# Band gaps in crystals of space group P6_3/mmc, computed values

This table holds the band gaps of 14 crystals of space group P6_3/mmc. The numbers come from HSEsol calculations run in VASP 6.6.1. The structures used here come from an earlier relaxation with PBEsol, which is another method. The mean atomic mass does not come from the calculations. You can get it from the formula alone.

```
crystal     mean atomic mass (u)  band gap (eV)
BaAuSb                       152            0.0
RbBiTe2                      137            1.5
RbAuTe2                      134            0.0
LiAuTe                       111            0.2
CaAuAs                       104            0.0
KSnAs                         78            0.0
Ge                            73            0.3
Ba3Nb2PbO9                    63            3.7
YAgO2                         57            3.9
AlAgO2                        42            2.9
ScInO3                        42            3.8
AlCuO2                        31            3.5
Si                            28            0.9
LiO                           11            4.3
```

- Take the 6 crystals that contain oxygen. On average, their band gap is 3.7 eV. The other crystals average 0.4 eV.
- Compare the mean atomic mass and band gap columns. Mostly, where the mean atomic mass is higher, the band gap is smaller.
- Take RbBiTe2 and KSnAs. The mean atomic mass of RbBiTe2 is higher (137 u vs. 78 u), but its band gap is larger (1.5 eV vs. 0.0 eV). This goes against the trend.